# Crystals that contain carbon and their mean nearest-neighbour distance and density

The mean nearest-neighbour distance and density of 13 crystals that contain carbon were calculated with PBEsol in the unnamed code, and the results are collected in the following table. Unlike the other columns, the mean atomic mass is determined by the formula alone and was not calculated.

```
crystal	structure	mean nearest-neighbour distance (Å)	mean atomic mass (u)	density (g/cm³)
Ta2W3CN4	I4/mmm	2.135	98	15.47
Ta2CN	P4/mmm	2.203	97	15.05
In4TeSeC2	R3m	2.333	86	6.17
Ta2Nb2C3	R3m	2.184	83	11.38
ZrHfCN	P3m1	2.285	74	10.17
HfMo5CN5	P3m1	2.169	62	10.10
Zr2Nb3C2N3	Cm	2.199	53	7.74
Mn2FeAs6C6	P-31m	1.860	46	3.91
Si5Ge2SnC4	P3m1	1.982	38	4.39
ZrAlCN	R3m	2.182	36	5.53
VC	Cmcm	1.985	31	6.40
Li3RuC4	Immm	1.748	21	3.46
SiC	I-4m2	1.811	20	3.16
```

A larger mean nearest-neighbour distance is, for most entries, accompanied by a higher mean atomic mass. The trend does not hold for ZrHfCN and Ta2W3CN4. Although the mean nearest-neighbour distance of ZrHfCN, 2.285 Å, is larger than that of Ta2W3CN4, 2.135 Å, the mean atomic mass of ZrHfCN (74 u) is lower than that of Ta2W3CN4 (98 u). The mean nearest-neighbour distance ranges from 1.748 Å for Li3RuC4 to 2.333 Å for In4TeSeC2.

These calculations say nothing about whether all of the crystals can be made, and some exist only on paper.